Calculated values (PBEsol, GPAW 26.7.0) of the net spin moment per atom and orbital moment of the most magnetic element for 8 crystals of the Cu3Au type follow. The mean atomic mass column follows directly from each formula.

| crystal | net moment per atom (μB) | mean atomic mass (u) | orbital moment of the most magnetic element (μB) |
|---|---|---|---|
| NbFe3 | 0.7 | 65 | 0.0497 |
| TaFe3 | 0.7 | 87 | 0.0589 |
| Mn3Al | 1.1 | 48 | 0.0155 |
| CrRh3 | 0.3 | 90 | -0.0106 |
| CoPt3 | 0.7 | 161 | 0.0591 |
| AlCo3 | 0.9 | 51 | 0.0974 |
| Mn3Ge | 1.2 | 59 | 0.0231 |
| MnIr3 | 0.5 | 158 | 0.1205 |

Net spin moment per atom ranges from 0.3 μB for CrRh3 to 1.2 μB for Mn3Ge. Mean atomic mass and net spin moment per atom tend to move in opposite directions in this table. CoPt3 and CrRh3 do not fit. The mean atomic mass is higher for CoPt3 (161 u against 90 u), while the net spin moment per atom of CoPt3 is larger (0.7 μB against 0.3 μB). The mean net spin moment per atom is 0.9 μB among the 3 crystals that contain manganese and 0.7 μB among the rest.